We report the minimum optical phonon frequency, volume per atom and formation energy of 14 crystals that contain gold. All values were obtained from PET-MAD-S 1.6 calculations performed with UPET 0.3.1.

| crystal | structure | min. optical phonon at Γ (cm⁻¹) | volume per atom (Å³) | formation energy (eV/atom) |
|---|---|---|---|---|
| ScZn2Au | Heusler | 114 | 16.08 | -0.492 |
| GaCuAu2 | Heusler | 79 | 15.20 | -0.086 |
| In2Ag3Au3 | Pmm2 | 44 | 18.92 | -0.020 |
| CuAuSn2 | Pnnm | 31 | 20.86 | -0.056 |
| TlAuTe2 | I-4m2 | 30 | 30.93 | -0.033 |
| AuHgSn8 | C222 | 27 | 26.44 | 0.125 |
| Cu2AuAsSe4 | P-42m | 25 | 22.87 | -0.076 |
| KAuBr2 | P-3m1 | -28 | 29.30 | -0.936 |
| InCuAu2Sn4 | Pmn2_1 | -29 | 23.23 | -0.012 |
| GaAuSe2 | I-42d | -30 | 24.33 | -0.373 |
| Ga2Au2C3 | R3m | -54 | 14.25 | 1.069 |
| Na2Au2TeSe | P4mm | -61 | 23.63 | -0.511 |
| AlGaAu6F12 | R-3m | -101 | 13.99 | -1.517 |
| InAuN2 | R-3m | -310 | 12.58 | 0.971 |

Of all entries, ScZn2Au shows the highest minimum optical phonon frequency, 114 cm⁻¹, whereas the minimum optical phonon frequency of InAuN2, -310 cm⁻¹, is the lowest. Within this table, no clear relation between the minimum optical phonon frequency and the volume per atom is apparent. In the phonon table, negative frequencies denote imaginary modes, which indicate that the structure is not dynamically stable in this form.